All entries in the table come from PBE0@PBE calculations in GPAW and give the ionisation energy, electron affinity and minimum direct gap of 6 films that contain oxygen. Crystal structures were taken from earlier PBEsol relaxations.

| crystal | crystal structure | film | ionisation energy (eV) | electron affinity (eV) | minimum direct gap (eV) |
|---|---|---|---|---|---|
| Mg2ZnO3(001) | I4/mmm | 12.7 Å | 6.413 | 1.6 | 5.496 |
| Al2O3(001) | C2/m | 21.9 Å | 8.335 | 3.0 | 5.368 |
| Sr2ZnWO6(010) | P2_1/c | 8.4 Å | 7.527 | 2.6 | 4.895 |
| Al4GeO8(001) | C2/m | 15.1 Å | 8.355 | 3.7 | 4.635 |
| In2Ge2O7(110) | C2/m | 5.2 Å | 9.225 | 5.1 | 4.241 |
| SnO2(001) | rutile | 4.8 Å | 8.013 | 5.2 | 3.048 |

Values of minimum direct gap range from 3.048 eV for SnO2(001) to 5.496 eV for Mg2ZnO3(001). Across the table, a larger electron affinity generally occurs with a smaller minimum direct gap. Compared with Sr2ZnWO6(010), Al2O3(001) has a larger electron affinity (3.0 eV versus 2.6 eV) and yet a larger minimum direct gap (5.368 eV versus 4.895 eV).